Results for crystals of space group P-3m1, band gap, density and volume per atom

All 9 crystals of space group P-3m1 in the table were run through the unnamed plane-wave code with PBE to obtain their band gap, density and volume per atom.

\begin{tabular}{lrrr}
\hline
crystal & band gap (eV) & density (g/cm³) & volume per atom (Å³) \\
\hline
PtB3 & 0.0 & 10.9 & 8.6 \\
Ir3Ru2 & 0.0 & 18.1 & 14.3 \\
CaW2 & 0.0 & 10.6 & 21.2 \\
AlCu5 & 0.0 & 7.6 & 12.5 \\
SiF & 0.6 & 1.8 & 21.4 \\
Mg3Se4 & 0.7 & 4.1 & 22.7 \\
MgCd2S3 & 0.9 & 4.8 & 19.8 \\
Mg5ZnS6 & 1.8 & 3.0 & 17.7 \\
Be3CCl2 & 2.3 & 1.9 & 15.9 \\
\hline
\end{tabular}

Sorting by band gap roughly reverses the order by density, with a larger band gap usually meaning a lower density. An exception is MgCd2S3 against SiF. Its band gap is larger (0.9 eV against 0.6 eV), yet its density is higher (4.8 g/cm³ against 1.8 g/cm³).

PBE usually gives volumes slightly larger than measured, and so densities slightly too low.